### Calculated density and mean nearest-neighbour distance of crystals of three elements

Calculations with PBE+U, carried out in SIESTA 5.4.2, provided the density and mean nearest-neighbour distance of the 10 crystals of three elements given in the table. Unlike the other columns, the mean atomic mass is not obtained from the calculations but from the formula of each crystal.

```
crystal  structure  density (g/cm³)  mean nearest-neighbour distance (Å)  mean atomic mass (u)
TiSi2O6       C222            2.280                                 1.66                  22.2
NaMnO2         P-1            4.015                                 2.07                  27.5
ZrSiO4       F-43m            2.119                                 1.70                  30.6
NbCrF6      I4/mmm            2.991                                 1.99                  32.4
HfTi3O8       Immm            5.452                                 1.99                  37.5
Rb2NiF6      Fm-3m            3.778                                 2.08                  38.2
HfSiO4          C2            3.389                                 1.72                  45.1
ZrHfO4       I-4m2            6.382                                 2.08                  55.6
PbTiO3        P4mm            7.775                                 2.09                  60.6
CuAg3O2       R-3m            6.641                                 1.98                  69.9
```

In general, a higher density is accompanied by a larger mean nearest-neighbour distance. This trend is not followed by CuAg3O2 and Rb2NiF6. For CuAg3O2, the density is 6.641 g/cm³ and the mean nearest-neighbour distance is 1.98 Å, while for Rb2NiF6 they are 3.778 g/cm³ and 2.08 Å. Thus the density of CuAg3O2 is higher, but its mean nearest-neighbour distance is smaller. Of the crystals listed, PbTiO3 has the largest mean nearest-neighbour distance (2.09 Å) and TiSi2O6 the smallest mean nearest-neighbour distance (1.66 Å).